### Crystals of space group P4/mmm: elastic constant C12 and maximum zone-centre phonon frequency without LO shift

We calculated the elastic constant C12 and maximum zone-centre phonon frequency without LO shift of 11 crystals of space group P4/mmm. The method was MACE-MPA-0, and the program was MACE 0.3.16.

| crystal | C12 (GPa) | max. phonon at Γ, no LO shift (cm⁻¹) |
|---|---|---|
| MnFe2Pt9 | 193.8 | 200 |
| Ti4Pd3Ir | 200.9 | 255 |
| InCuSn2 | 53.8 | 121 |
| MnFe2Pd9 | 130.6 | 202 |
| MnFe2Ni9 | 154.2 | 268 |
| Ca2TaFeO6 | 97.2 | 723 |
| PrTiSO2 | 158.6 | 374 |
| AlCo6Cu | 149.8 | 292 |
| Ca2CuSbO4 | 113.2 | 411 |
| V3Zn8Ag | 92.4 | 239 |
| Ba2MnCrO6 | 83.1 | 542 |

The elastic constant C12 of Ti4Pd3Ir is the highest in this set, at 200.9 GPa. At the other end, InCuSn2 has an elastic constant C12 of 53.8 GPa. Within this set, the elastic constant C12 does not follow the maximum zone-centre phonon frequency without LO shift in any evident way. Consider MnFe2Ni9 154.2 GPa, MnFe2Pd9 130.6 GPa, MnFe2Pt9 193.8 GPa. Here one element is replaced by the next one down its group, but the elastic constant C12 does not follow a single trend. Calculations of this kind do not show whether all of these crystals can be made. Some of them exist only on paper.